## Surface energy and ionisation energy of films with (11-20) faces

The calculations cover 8 films with (11-20) faces. They were run with PBEsol in the unnamed plane-wave code. The table collects the resulting surface energy and ionisation energy.

| crystal | crystal structure | film | surface energy (J/m²) | ionisation energy (eV) |
|---|---|---|---|---|
| Hg2TeSe(11-20) | P3m1 | 11.2 Å | 0.13 | 5.13 |
| Zn4SeS3(11-20) | P3m1 | 3.8 Å | 0.37 | 6.21 |
| Zn4Se3S(11-20) | R3m | 5.9 Å | 0.46 | 5.74 |
| CdCN2(11-20) | R-3m | 5.3 Å | 0.50 | 5.03 |
| AlInAsP(11-20) | R3m | 4.1 Å | 0.56 | 5.58 |
| Al2GaAs3(11-20) | P3m1 | 8.0 Å | 0.76 | 5.26 |
| GaAlAs2(11-20) | R3m | 6.0 Å | 0.80 | 5.20 |
| MgPbO3(11-20) | R3c | 5.4 Å | 1.16 | 6.80 |

There is no clear tendency linking the ionisation energy to the surface energy here. Split the table into two groups. The 3 crystals that contain selenium average 0.32 J/m² in surface energy. The rest average 0.76 J/m².